Lattice parameter c and lattice parameter b of crystals of space group C222 that contain tin

This section treats 6 crystals of space group C222 that contain tin. The table gives their lattice parameter c and lattice parameter b, each computed with WC in SIESTA.

| crystal | c (Å) | b (Å) |
|---|---|---|
| Sc4GeSnTe8 | 8.37 | 11.73 |
| AgAuSn8 | 6.62 | 11.72 |
| CuAuSn8 | 6.51 | 11.64 |
| AuPdSn8 | 6.54 | 11.59 |
| CoAuSn8 | 6.44 | 11.39 |
| Ti2SnO6 | 6.43 | 10.15 |

As a rule, though not without exception, the crystals with the larger lattice parameter c also show the larger lattice parameter b. AuPdSn8 and CuAuSn8 depart from the trend. With a lattice parameter c of 6.54 Å, AuPdSn8 exceeds CuAuSn8 (6.51 Å), yet the lattice parameter b of AuPdSn8, 11.59 Å, is smaller than that of CuAuSn8, 11.64 Å. Among these crystals, Sc4GeSnTe8 has the largest lattice parameter c, 8.37 Å, and Ti2SnO6 the smallest, 6.43 Å.